Table of volume per atom and formation energy, calculated with PBE+U in VASP 6.6.1, covering 13 crystals of space group P-31c.

| crystal | volume per atom (Å³) | formation energy (eV/atom) |
|---|---|---|
| SrMgMnF6 | 15.00 | −3.68 |
| CaCrAgF6 | 14.80 | −3.04 |
| SrMgCoF6 | 14.46 | −3.49 |
| NaCaCrF6 | 14.01 | −3.48 |
| NaCrCdF6 | 13.78 | −2.88 |
| PrCrTeO6 | 13.61 | −2.51 |
| LiVHgF6 | 13.37 | −2.73 |
| MnCrCuF6 | 12.80 | −2.56 |
| TbCrTeO6 | 12.79 | −2.54 |
| HoCrTeO6 | 12.59 | −2.55 |
| ZnCrCuF6 | 12.19 | −2.42 |
| LiCrPdF6 | 12.01 | −2.55 |
| LiZnCrF6 | 11.17 | −2.94 |

In crystals whose formation energy is higher, the volume per atom is mostly smaller. Against the trend, PrCrTeO6 has a volume per atom of 13.61 Å³, larger than the 11.17 Å³ of LiZnCrF6, even though its formation energy of −2.51 eV/atom is higher than the −2.94 eV/atom of LiZnCrF6. For the 3 entries that contain lithium, the mean volume per atom comes to 12.18 Å³, against 13.60 Å³ for the others. Of all entries, SrMgMnF6 shows the largest volume per atom (15.00 Å³) and LiZnCrF6 the smallest (11.17 Å³).

Calculations of this kind say nothing about whether each crystal can actually be made, and some of them are known only on paper.